# Maximum shift of a host atom, density of states near the Fermi level and outward shift of the neighbours across point defects in crystals that contain carbon

The table lists maximum shift of a host atom, density of states near the Fermi level and outward shift of the neighbours for 15 point defects in crystals that contain carbon. All values were calculated with PBEsol in VASP.

```
crystal,crystal structure,defect,max. shift of a host atom (Å),DOS within 0.4 eV of the Fermi level (states/eV per atom),mean outward shift of neighbours (Å)
Si2Ge3C,Cm,"Si vacancy (next to 2 C), cell of 35 atoms",0.51,0.21,0.472
TaSiC2,P3m1,"Si vacancy, cell of 35 atoms",0.41,0.33,0.388
Si7C,P-4m2,"Si-on-C antisite, cell of 32 atoms",0.30,0.09,0.294
ZrHfC2,R-3m,"Hf vacancy, cell of 27 atoms",0.12,0.30,0.117
Hf2CN,P2/m,"Hf vacancy (site 1 of 4), cell of 23 atoms",0.12,0.14,0.095
ScZr2CN2,P3m1,"C vacancy, cell of 23 atoms",0.09,0.25,0.084
Si2GeC,R3m,"Ge-on-Si antisite (next to 4 C), cell of 32 atoms",0.08,0.21,0.075
Ti2CN,P-3m1,"N vacancy (site 2 of 2), cell of 47 atoms",0.07,0.30,0.074
ZrWC,P3m1,"W vacancy, cell of 26 atoms",0.08,0.60,0.063
ScTaC2,Pmmn,"Sc vacancy, cell of 31 atoms",0.09,0.25,0.049
TaVC2,I4_1/amd,"V vacancy, cell of 31 atoms",0.10,0.42,0.046
HfTi3C2N2,P4/mmm,"Hf-on-Ti antisite (next to 4 C and 2 N), cell of 32 atoms",0.05,0.30,0.043
TaNbC2,P4/mmm,"Ta vacancy, cell of 31 atoms",0.06,0.32,0.014
Nb2SnC,P6_3/mmc,"C vacancy, cell of 31 atoms",0.04,0.51,-0.008
TaNb2CN2,Immm,"C vacancy, cell of 29 atoms",0.07,0.41,-0.063
```

At the top for maximum shift of a host atom stands the Si vacancy in Si2Ge3C, with 0.51 Å. At the bottom stands the C vacancy in Nb2SnC, with 0.04 Å. Sort the rows by maximum shift of a host atom, and the outward shift of the neighbours mostly rises along with it. The V vacancy in TaVC2 breaks the tendency. With 0.10 Å, its maximum shift of a host atom is larger than the 0.08 Å of the Ge-on-Si antisite in Si2GeC. Its outward shift of the neighbours of 0.046 Å is smaller than the 0.075 Å of the Ge-on-Si antisite in Si2GeC. Of the crystals, 4 contain silicon. Their mean maximum shift of a host atom is 0.33 Å, against 0.08 Å for the others.